Formation energy and band gap of crystals that contain zinc

For 9 crystals that contain zinc, the table gives the formation energy and band gap as calculated with PBEsol in VASP. As a rule, PBEsol underestimates band gaps compared with measurement.

```
crystal     structure  formation energy (eV/atom)  band gap (eV)
Zn4SnTe4Se        R3m                     -0.2092          0.000
Zn2Pb3SeS4        R3m                     -0.4703          0.000
CaZn5CdPd5       P3m1                     -0.3209          0.000
TiTaZnSi         Fmmm                     -0.3168          0.000
ZnCu2GeTe4      I-42m                     -0.1406          0.000
Zn3Ag5           Amm2                     -0.0460          0.000
LaZnPt4          Cmmm                     -0.8078          0.000
Zn3PbTe4       P6_3mc                     -0.2674          0.291
ZnSnP2          P-4m2                     -0.1804          0.499
```

Zn3Ag5 shows the highest formation energy in the table, at -0.0460 eV/atom, while LaZnPt4 has the lowest, at -0.8078 eV/atom. The formation energy does not follow the band gap in any clear way here.